### Films that contain silver: mean nearest-neighbour distance and surface energy

For 16 films that contain silver, the mean nearest-neighbour distance and surface energy were calculated with PET-OMAD-S in UPET 0.3.1. The values are given below.

<table>
<tr><th>crystal</th><th>crystal structure</th><th>film</th><th>mean nearest-neighbour distance (Å)</th><th>surface energy (J/m²)</th></tr>
<tr><td>Cu6Ag(001)</td><td>C2/m</td><td>11.5 Å</td><td>2.4922</td><td>2.1</td></tr>
<tr><td>Ti2Ag(110)</td><td>I4/mmm</td><td>12.1 Å</td><td>2.7759</td><td>1.9</td></tr>
<tr><td>CuAgRu(100)</td><td>I4mm</td><td>6.6 Å</td><td>2.4853</td><td>1.7</td></tr>
<tr><td>ScAg2(110)</td><td>I4/mmm</td><td>7.6 Å</td><td>2.8306</td><td>1.2</td></tr>
<tr><td>NiAg3(111)</td><td>Cu3Au type</td><td>9.0 Å</td><td>2.6922</td><td>1.2</td></tr>
<tr><td>InCuAg2(11-20)</td><td>P3m1</td><td>4.5 Å</td><td>2.6077</td><td>0.9</td></tr>
<tr><td>NiAgSn2(10-10)</td><td>P-3m1</td><td>10.8 Å</td><td>2.5816</td><td>0.9</td></tr>
<tr><td>Mg4CdAg5(110)</td><td>P4/mmm</td><td>4.8 Å</td><td>2.8002</td><td>0.9</td></tr>
<tr><td>Al3Ag(111)</td><td>Cu3Au type</td><td>11.6 Å</td><td>2.8328</td><td>0.8</td></tr>
<tr><td>Cu2AgSn2(100)</td><td>C2/m</td><td>7.7 Å</td><td>2.6979</td><td>0.7</td></tr>
<tr><td>LiAg2(0001)</td><td>P-3m1</td><td>13.7 Å</td><td>2.7238</td><td>0.7</td></tr>
<tr><td>Na2AgSn(10-10)</td><td>P6_3/mmc</td><td>8.4 Å</td><td>2.9201</td><td>0.6</td></tr>
<tr><td>Li4Ag2PbBi(11-20)</td><td>R3m</td><td>4.7 Å</td><td>2.7150</td><td>0.5</td></tr>
<tr><td>AgGaS2(110)</td><td>I-42d</td><td>8.0 Å</td><td>2.2918</td><td>0.4</td></tr>
<tr><td>AgSbTe2(11-20)</td><td>R-3m</td><td>4.4 Å</td><td>2.7130</td><td>0.3</td></tr>
<tr><td>LiAgCl2(110)</td><td>P4/mmm</td><td>8.0 Å</td><td>2.5788</td><td>0.2</td></tr>
</table>

Cu6Ag(001) has the highest surface energy (2.1 J/m²) and LiAgCl2(110) the lowest surface energy (0.2 J/m²). No tendency linking the surface energy to the mean nearest-neighbour distance can be made out from these values.

For NiAg3(111) and AgSbTe2(11-20), the mean nearest-neighbour distances nearly coincide at 2.6922 Å and 2.7130 Å, whereas the surface energy is 1.2 J/m² for NiAg3(111) and 0.3 J/m² for AgSbTe2(11-20). Split by whether they contain lithium, the crystals give mean surface energies of 0.5 J/m² (3 crystals) and 1.0 J/m² (the rest).